I calculated the elastic constant C44 and Debye temperature of 13 crystals with the cubic perovskite structure with PET-MAD-S 1.6, running UPET, and set out the values in the table below.

| crystal | C44 (GPa) | elastic Debye temperature (K) |
|---|---|---|
| CsPbBr3 | 4.64 | 129.32 |
| NaMoS3 | 6.81 | 300.30 |
| CsPbF3 | 8.97 | 199.79 |
| CsCdCl3 | 14.83 | 221.69 |
| KTaSe3 | 26.58 | 278.81 |
| MoPbO3 | 48.08 | 357.40 |
| SrMoO3 | 63.11 | 508.05 |
| NaMoO3 | 70.44 | 647.59 |
| SrHfO3 | 85.32 | 516.58 |
| BaZrO3 | 87.12 | 537.11 |
| PbTiO3 | 102.38 | 491.78 |
| SrTiO3 | 113.65 | 684.11 |
| SrGeO3 | 163.50 | 695.34 |

- There is a tendency, though not a strict one, for the Debye temperature to increase with the elastic constant C44.
- Consider PbTiO3 and NaMoO3. The elastic constant C44 is 102.38 GPa for PbTiO3 and 70.44 GPa for NaMoO3, so PbTiO3 has the higher elastic constant C44. Its Debye temperature, however, is lower: 491.78 K, as against 647.59 K.
- CsCdCl3 and NaMoS3 also run against the tendency: the elastic constant C44 is 14.83 GPa for CsCdCl3 and 6.81 GPa for NaMoS3, yet the Debye temperature is 221.69 K for CsCdCl3 and 300.30 K for NaMoS3, so the Debye temperature of CsCdCl3 is lower.
- The mean elastic constant C44 is 91.70 GPa for the 8 crystals that contain oxygen and 12.37 GPa for all the others.
- No crystal in the table exceeds SrGeO3 in elastic constant C44 (163.50 GPa), and none falls below CsPbBr3 (4.64 GPa).